## A survey of crystals of space group Imm2: computed minimum optical phonon frequency, Debye temperature, density and Poisson's ratio

For 9 crystals of space group Imm2, the minimum optical phonon frequency, Debye temperature, density and Poisson's ratio listed in the table are results of calculations carried out with SevenNet 0.13.0 at the SevenNet-l3i5+D3(BJ) level.

| crystal | min. optical phonon at Γ (cm⁻¹) | elastic Debye temperature (K) | density (g/cm³) | Poisson's ratio |
|---|---|---|---|---|
| ZnSiO3 | 94 | 633.5 | 5.3 | 0.3103 |
| AlInCu2O4 | 42 | 440.5 | 5.8 | 0.3503 |
| B5SbAs2P2 | 94 | 539.7 | 4.8 | 0.2806 |
| TaNbN2 | 129 | 557.2 | 11.7 | 0.2680 |
| Al5SbAs2P2 | 62 | 352.8 | 3.4 | 0.3135 |
| Ga5SbAs2P2 | 50 | 286.8 | 5.0 | 0.3080 |
| MgSc2PbO6 | 42 | 474.5 | 5.7 | 0.3065 |
| Al2GaBi3 | 28 | 126.5 | 6.4 | 0.3951 |
| SrCaHf2O6 | 52 | 478.3 | 7.3 | 0.2799 |

Taken together, the entries show the minimum optical phonon frequency growing with the Debye temperature in most cases, so that a higher Debye temperature mostly goes with a higher minimum optical phonon frequency. A counterexample is provided by MgSc2PbO6, whose Debye temperature is higher than that of Al5SbAs2P2 (474.5 K against 352.8 K) while its minimum optical phonon frequency is lower (42 cm⁻¹ against 62 cm⁻¹).

At one end of the range of Debye temperatures stands ZnSiO3 with 633.5 K, at the other Al2GaBi3 with 126.5 K. Descending a group in the series B5SbAs2P2 539.7 K, Al5SbAs2P2 352.8 K, Ga5SbAs2P2 286.8 K, with all other elements fixed, one finds the Debye temperature decreasing steadily. For the 3 crystals that contain aluminium, the mean Debye temperature comes to 306.6 K, and for the remaining crystals to 495.0 K.

Whether all of these crystals can be made is not something calculations of this kind can settle, and some of them exist only on paper.